# Table of Poisson's ratio, transverse speed of sound, bulk modulus and formation energy for crystals that contain copper

The values of Poisson's ratio, transverse speed of sound, bulk modulus and formation energy shown here for 13 crystals that contain copper come from MACE-MPA-0+D3(BJ) calculations carried out in MACE 0.3.16.

| crystal | structure | Poisson's ratio | transverse speed of sound (km/s) | bulk modulus (GPa) | formation energy (eV/atom) |
|---|---|---|---|---|---|
| ScInCu2O4 | P2/m | 0.374 | 2.574 | 130.3 | -1.87 |
| Sc2InCu3O6 | C2/m | 0.373 | 2.702 | 134.5 | -2.07 |
| CuSiBiS | R3m | 0.354 | 1.841 | 64.2 | -0.05 |
| Ba2CuAgO3 | Cm | 0.349 | 1.736 | 47.3 | -1.67 |
| AlGaCu2O4 | Pnnm | 0.327 | 3.343 | 160.4 | -1.85 |
| AlGaCu2O4 | C2/m | 0.325 | 3.354 | 159.9 | -1.84 |
| AlGaCu2O4 | P-3m1 | 0.324 | 3.403 | 163.4 | -1.85 |
| AlGaCu2O4 | R-3m | 0.322 | 3.405 | 162.2 | -1.85 |
| Ga2InCuO4 | P-6m2 | 0.312 | 3.073 | 143.8 | -1.55 |
| Y4Cu4Se3SO4 | I4mm | 0.305 | 2.347 | 76.2 | -2.07 |
| Y4Cu4SeS3O4 | I4mm | 0.303 | 2.494 | 80.2 | -2.11 |
| VCu3Se3S | R3m | 0.243 | 2.255 | 43.1 | -0.46 |
| NbCu3Te2S2 | Cmm2 | 0.243 | 2.177 | 42.5 | -0.39 |

- The bulk modulus is highest for AlGaCu2O4 (P-3m1) and lowest for NbCu3Te2S2, at 163.4 GPa and 42.5 GPa respectively.
- Crystals with a higher bulk modulus mostly show a higher transverse speed of sound as well, with some exceptions.
- One exception is CuSiBiS against VCu3Se3S: CuSiBiS has the higher bulk modulus (64.2 GPa against 43.1 GPa), yet its transverse speed of sound is lower, at 1.841 km/s compared with 2.255 km/s.
- Ba2CuAgO3 and NbCu3Te2S2 go against the tendency as well. With 47.3 GPa, Ba2CuAgO3 has the higher bulk modulus (the figure for NbCu3Te2S2 is 42.5 GPa), but at 1.736 km/s its transverse speed of sound is lower than that of NbCu3Te2S2, 2.177 km/s.
- Taking only the 5 crystals that contain gallium, the mean bulk modulus is 157.9 GPa. For the others it is 77.3 GPa.